### Sulfur-doped crystals that contain selenium: change in volume per atom and distance to the site's neighbours

Here are 13 sulfur-doped crystals that contain selenium, with their change in volume per atom and distance to the site's neighbours as calculated with PBEsol using GPAW.

```
crystal     crystal structure                     defect  change in volume (%)  mean distance to neighbours (Å)
Na3AsSe3                P2_13  S-doped, cell of 28 atoms                  -0.8                            2.271
Cu2ZnSnSe4              I-42m  S-doped, cell of 32 atoms                  -0.9                            2.341
Na6ZnSe4               P6_3mc  S-doped, cell of 44 atoms                  -0.6                            2.350
BaGa4Se7                   Pc  S-doped, cell of 24 atoms                  -1.1                            2.370
ZnSe2                    Pa-3  S-doped, cell of 24 atoms                  -1.0                            2.478
ZnCd3Se4                P-43m  S-doped, cell of 32 atoms                  -0.8                            2.487
GeSnTeSe                  R3m  S-doped, cell of 28 atoms                  -1.6                            2.521
MgSc2Se4             I4_1/amd  S-doped, cell of 28 atoms                  -0.9                            2.554
ZrSiSe                 P4/nmm  S-doped, cell of 24 atoms                  -0.9                            2.662
Se                      Pm-3m  S-doped, cell of 64 atoms                  -0.4                            2.742
Ge2SnTe2Se               P3m1  S-doped, cell of 24 atoms                  -0.8                            2.872
SrLi4Se2I2             P4/mmm  S-doped, cell of 36 atoms                  -1.8                            3.034
K3BaSe2Cl              P4/mmm  S-doped, cell of 28 atoms                  -0.2                            3.083
```

Looking at change in volume per atom alone, S-doped K3BaSe2Cl leads with -0.2 %, and S-doped SrLi4Se2I2 trails with -1.8 %. In this table, distance to the site's neighbours and change in volume per atom show no clear relation to each other.